## Bulk modulus and electronic permittivity of crystals of space group R-3m

The table below gives bulk modulus and electronic permittivity for 14 crystals of space group R-3m, calculated with PBE using Quantum ESPRESSO 7.5.

| crystal | bulk modulus (GPa) | electronic relative permittivity |
|---|---|---|
| Si3Ge3N8 | 255 | 6.109 |
| Sr2NF | 54 | 4.619 |
| NaAlO2 | 136 | 2.955 |
| AgHF2 | 37 | 2.333 |
| Li4SeS | 37 | 4.122 |
| NaScF4 | 61 | 2.366 |
| LiScF4 | 63 | 2.478 |
| MgZnO2 | 156 | 4.112 |
| NaBiF4 | 45 | 2.696 |
| MgGeN2 | 184 | 6.499 |
| LiAlO2 | 143 | 3.108 |
| LiHF2 | 47 | 1.893 |
| NaHF2 | 31 | 1.701 |
| YAlN2 | 186 | 7.990 |

Across the table, a higher electronic permittivity tends to go with a higher bulk modulus. Compare Li4SeS with LiScF4. Although Li4SeS has the higher electronic permittivity (4.122, against 2.478), its bulk modulus of 37 GPa is lower than the 63 GPa of LiScF4.

The same happens for Sr2NF and NaAlO2. Although Sr2NF has a higher electronic permittivity (4.619, against 2.955 for NaAlO2), its bulk modulus is lower, at 54 GPa compared with 136 GPa. Li4SeS (4.122) and MgZnO2 (4.112) are close in electronic permittivity, but their bulk moduli differ clearly, at 37 GPa and 156 GPa.